The change in volume per atom, distance to the site's neighbours and density of states near the Fermi level shown here were calculated for 11 point defects in crystals that contain nitrogen with the unnamed plane-wave code at the PBEsol level.

| crystal | crystal structure | defect | change in volume (%) | mean distance to neighbours (Å) | DOS within 0.4 eV of the Fermi level (states/eV per atom) |
|---|---|---|---|---|---|
| TiTaNb2N4 | P3m1 | 25% C, +1.5% biaxial strain in the (0001) plane | −0.21 | 2.1404 | 0.34 |
| ZrN | rock salt | C-doped, cell of 32 atoms | 0.50 | 2.2693 | 0.31 |
| HfTi7N4 | Amm2 | C-doped, cell of 24 atoms | 0.76 | 2.0951 | 0.51 |
| W4MoN5 | Amm2 | 12.5% Zr | 1.55 | 2.2213 | 0.47 |
| Zr3C2N | P-31m | S-doped, cell of 36 atoms | 1.98 | 2.4906 | 0.35 |
| ZrTi2Cr2N5 | R3m | Sn-doped, cell of 40 atoms | 2.36 | 2.1580 | 0.37 |
| Zr2TaNb5N5 | Pmm2 | Sb-doped, cell of 26 atoms | 2.42 | 2.4152 | 0.52 |
| Nb4N5 | I4/m | 5% P | 2.80 | 2.3156 | 0.29 |
| HfTiNbN3 | Imm2 | P-doped, cell of 30 atoms | 3.60 | 2.3798 | 0.39 |
| HfTi2N3 | P-3m1 | Cl-doped, cell of 24 atoms | 4.87 | 2.4055 | 0.40 |
| W6MoN7 | P-6m2 | 14.3% Cl | 8.99 | 2.6770 | 0.48 |

For most crystals, the larger the change in volume per atom, the larger the distance to the site's neighbours. Compare Nb4N5 with 5% P and S-doped Zr3C2N. With 2.80 %, the change in volume per atom of Nb4N5 with 5% P is larger than the 1.98 % of S-doped Zr3C2N, yet its distance to the site's neighbours, 2.3156 Å, is smaller than 2.4906 Å. Sn-doped ZrTi2Cr2N5 and C-doped ZrN also run against the trend. The change in volume per atom of Sn-doped ZrTi2Cr2N5 is larger (2.36 % against 0.50 %), but the distance to the site's neighbours of Sn-doped ZrTi2Cr2N5, 2.1580 Å, is smaller than the 2.2693 Å found for C-doped ZrN. The largest distance to the site's neighbours belongs to W6MoN7 with 14.3% Cl with 2.6770 Å, the smallest distance to the site's neighbours to C-doped HfTi7N4 with 2.0951 Å. Crystals that contain titanium, 5 in number, average 2.2358 Å in distance to the site's neighbours, compared with 2.3982 Å for the rest.